This table gives mean nearest-neighbour distance and band gap for 12 crystals that contain oxygen. The values are not measured. They were calculated with r2SCAN, using the unnamed plane-wave code.

| crystal | mean nearest-neighbour distance (Å) | band gap (eV) |
|---|---|---|
| Mg3ZnO4 (Cmmm) | 2.100 | 4.2 |
| GeSn3O8 (Pmmm) | 1.989 | 1.6 |
| Mg2ZnO3 (Immm) | 2.100 | 3.6 |
| NbInO4 (C2/m) | 1.940 | 4.0 |
| MgZn2O3 (Imm2) | 1.966 | 2.0 |
| Ba2Sr2HfTi2NbO12 (P-4m2) | 2.150 | 0.0 |
| Hf6O (P-31c) | 2.263 | 0.0 |
| Ag2BiO3 (Pnn2) | 2.149 | 1.0 |
| ZrNiO3 (R-3) | 2.039 | 2.7 |
| ZrSiO4 (P4/nbm) | 1.751 | 3.8 |
| Na2SeO4 (Fddd) | 1.841 | 4.4 |
| SrPbO2 (P4/mmm) | 2.581 | 0.5 |

The largest mean nearest-neighbour distance in the table belongs to SrPbO2 (2.581 Å), and the smallest to ZrSiO4 (1.751 Å). As a rule of thumb for this table, the larger the mean nearest-neighbour distance, the smaller the band gap. Not every pair of crystals follows it. The tendency does not hold for Mg3ZnO4 and MgZn2O3. For Mg3ZnO4, the mean nearest-neighbour distance is 2.100 Å and the band gap is 4.2 eV. For MgZn2O3, they are 1.966 Å and 2.0 eV. So Mg3ZnO4 has the larger mean nearest-neighbour distance but the larger band gap. Likewise, Mg2ZnO3 does not follow the tendency when set against GeSn3O8. With 2.100 Å, Mg2ZnO3 has the larger mean nearest-neighbour distance, while GeSn3O8 has 1.989 Å. The band gap of Mg2ZnO3, however, is larger: 3.6 eV, where GeSn3O8 has 1.6 eV. For NbInO4 and MgZn2O3, the mean nearest-neighbour distance is 1.940 Å and 1.966 Å, respectively, which is nearly the same. The band gap is 4.0 eV and 2.0 eV, which is clearly different.